Crystals of two elements: calculated Drude plasma energy and Poisson's ratio

Calculated values of the Drude plasma energy and Poisson's ratio are presented for 14 crystals of two elements. The calculations were carried out with VASP at the PBE level.

| crystal | structure | Drude plasma energy (eV) | Poisson's ratio |
|---|---|---|---|
| MnFe | CsCl type | 6.18 | 0.313 |
| TaMo2 | Fmmm | 7.45 | 0.318 |
| TaNb | P4/mmm | 7.78 | 0.386 |
| AlCo | CsCl type | 3.94 | 0.247 |
| CuPd | CsCl type | 5.68 | 0.366 |
| TiC | rock salt | 3.60 | 0.210 |
| Cu3Pt | Cu3Au type | 6.49 | 0.350 |
| NbMo3 | Cmmm | 7.25 | 0.311 |
| SrTl | CsCl type | 5.38 | 0.245 |
| PtPb | NiAs type | 6.39 | 0.354 |
| Ir2Sb | antifluorite | 6.60 | 0.357 |
| CoRh | WC type | 6.29 | 0.280 |
| TaRh3 | Cu3Au type | 5.45 | 0.257 |
| HfAl3 | I4/mmm | 4.80 | 0.193 |

In broad terms, the Poisson's ratio tends to be higher where the Drude plasma energy is higher. One exception is NbMo3 relative to CuPd. The Drude plasma energy is 7.25 eV for NbMo3 and 5.68 eV for CuPd, but the Poisson's ratio of NbMo3, 0.311, is lower than the 0.366 of CuPd. Values of the Poisson's ratio range from 0.193 for HfAl3 to 0.386 for TaNb.